This table holds calculated electron affinity, mean nearest-neighbour distance and minimum direct gap for 17 films with (100) faces that contain arsenic. The calculations used PBE and were run in the unnamed code.

```
crystal,crystal structure,film,electron affinity (eV),mean nearest-neighbour distance (Å),minimum direct gap (eV)
Sr4As2O(100),I4/mmm,9.7 Å,2.1,2.75,0.498
BAsO4(100),I-4,6.9 Å,3.7,1.50,3.330
Ga3As2P(100),I-4m2,4.0 Å,3.7,2.37,1.507
Al9SbAs2N6(100),–,"10 Å, Sb at the surface",3.8,1.98,1.401
GaIn2As2N(100),Imm2,3.9 Å,3.8,2.15,1.632
Al9As2PN6(100),–,"10 Å, P at the surface",3.8,1.97,1.363
CuAgAs2S2(100),Pmn2_1,5.8 Å,3.9,2.27,1.095
Ga2InAs3(100),Imm2,8.2 Å,3.9,2.50,1.001
GaIn4As5(100),Imm2,8.6 Å,4.1,2.59,0.839
Al3AsN2(100),Imm2,4.9 Å,4.1,1.96,1.295
GaAlAs2(100),Pmn2_1,12.2 Å,4.1,2.47,1.033
Ga6Sb2AsP3(100),C2,18.4 Å,4.1,2.45,0.670
CuAsS(100),Pnma,11.4 Å,4.2,2.27,0.224
In2SbAs(100),P-4m2,6.8 Å,4.3,2.76,0.529
CsVAs2Te7(100),C2,5.3 Å,4.4,2.73,0.396
In5AsP4(100),Imm2,6.4 Å,4.5,2.57,0.872
In5AsN4(100),Imm2,5.5 Å,4.5,2.18,0.547
```

At the top of the minimum direct gap range is BAsO4(100) with 3.330 eV, and at the bottom is CuAsS(100) with 0.224 eV. Where the minimum direct gap is larger, the mean nearest-neighbour distance is mostly smaller. The tendency does not hold for GaIn4As5(100) and CuAsS(100). With 0.839 eV against 0.224 eV, GaIn4As5(100) has the larger minimum direct gap, but its mean nearest-neighbour distance, 2.59 Å, is larger than that of CuAsS(100), 2.27 Å. I found a further exception in GaAlAs2(100) and In5AsN4(100). The minimum direct gap of GaAlAs2(100) is larger (1.033 eV versus 0.547 eV for In5AsN4(100)), but its mean nearest-neighbour distance is larger than that of In5AsN4(100) (2.47 Å versus 2.18 Å).